# Calculated lattice parameter b and lattice parameter c of crystals of space group C222 that contain tin

Table 1 lists the lattice parameter b and lattice parameter c of 6 crystals of space group C222 that contain tin, calculated at the WC level with SIESTA 5.4.2.

| crystal | b (Å) | c (Å) |
|---|---|---|
| Sc4GeSnTe8 | 11.73 | 8.3734 |
| AgAuSn8 | 11.72 | 6.6250 |
| AuPdSn8 | 11.59 | 6.5435 |
| CuAuSn8 | 11.64 | 6.5110 |
| CoAuSn8 | 11.39 | 6.4412 |
| Ti2SnO6 | 10.15 | 6.4294 |

There is a clear tendency for the lattice parameter b to be larger in crystals whose lattice parameter c is larger. For AuPdSn8 and CuAuSn8, the trend does not hold: the lattice parameter c is 6.5435 Å for AuPdSn8 and 6.5110 Å for CuAuSn8, whereas the lattice parameter b is 11.59 Å and 11.64 Å, respectively, so the lattice parameter b of AuPdSn8 is smaller. Sc4GeSnTe8 shows the largest lattice parameter b in the set, 11.73 Å, and Ti2SnO6 the smallest, 10.15 Å.